Calculated defect formation energy and density of states near the Fermi level for point defects in crystals that contain arsenic

The table gives defect formation energy and density of states near the Fermi level for 20 point defects in crystals that contain arsenic, calculated with r2SCAN in VASP.

\begin{tabular}{lrrrr}
\hline
crystal & crystal structure & defect & defect formation energy (eV) & DOS within 0.4 eV of the Fermi level (states/eV per atom) \\
\hline
ThSc3As4 & Pm-3m & Sc-on-Th antisite, cell of 32 atoms & -0.79 & 0.247 \\
Ga5AsP2N2 & R3m & H interstitial, cell of 41 atoms & 0.14 & 0.072 \\
TaNb3AsP3 & Pmm2 & Ta-on-Nb antisite (next to 2 As and 4 P), cell of 32 atoms & 0.24 & 0.209 \\
CdSnAs2 & R-3m & Cd interstitial, cell of 29 atoms & 0.78 & 0.404 \\
Sn4As3 & R-3m & Sn vacancy (3-fold site), cell of 27 atoms & 0.80 & 0.342 \\
Ti4As3 & I-43d & As-on-Ti antisite, cell of 28 atoms & 0.95 & 0.680 \\
CdPd5As & P4/mmm & Pd vacancy (12-fold site), cell of 27 atoms & 1.28 & 0.341 \\
SbAs & R3m & As vacancy, cell of 31 atoms & 1.50 & 0.263 \\
Ga2SbAs & P3m1 & Ga-on-As antisite, cell of 36 atoms & 1.65 & 0.183 \\
MgZn2As2P4 & P-42m & Mg vacancy, cell of 35 atoms & 1.75 & 0.268 \\
Ga2In2AsN3 & R3m & N vacancy (next to 1 Ga), cell of 31 atoms & 1.79 & 0.119 \\
CuAsS & Pnma & Cu interstitial, cell of 25 atoms & 1.80 & 0.145 \\
ZnSnAs2 & R3m & As-on-Zn antisite, cell of 28 atoms & 2.33 & 0.190 \\
Ga4Sb2AsP & Cm & Sb vacancy (site 2 of 2), cell of 31 atoms & 2.44 & 0.101 \\
Ti4AlAsC2 & P-6m2 & Al vacancy, cell of 31 atoms & 2.95 & 0.553 \\
Al3In3Sb2AsP3 & Pmm2 & P vacancy (next to 3 Al and 1 In), cell of 47 atoms & 3.22 & 0.133 \\
SrPd2AsP & I4mm & Sr interstitial, cell of 26 atoms & 3.27 & 0.322 \\
ZrHfSbAs & P6\_3mc & Sb vacancy, cell of 31 atoms & 3.79 & 0.390 \\
TaNbAsP & Imm2 & Ta vacancy, cell of 35 atoms & 3.99 & 0.372 \\
Nb2AsP & Imm2 & Nb vacancy (next to 2 As and 4 P), cell of 35 atoms & 4.24 & 0.420 \\
\hline
\end{tabular}

Knowing the defect formation energy of a crystal here says little about its density of states near the Fermi level. The density of states near the Fermi level is highest for the As-on-Ti antisite in Ti4As3 and lowest for the H interstitial in Ga5AsP2N2. The 4 crystals that contain gallium have a mean density of states near the Fermi level of 0.119 states/eV per atom, the others one of 0.330 states/eV per atom.

The defects carry no charge, and their energies assume exchange of atoms with the pure elements.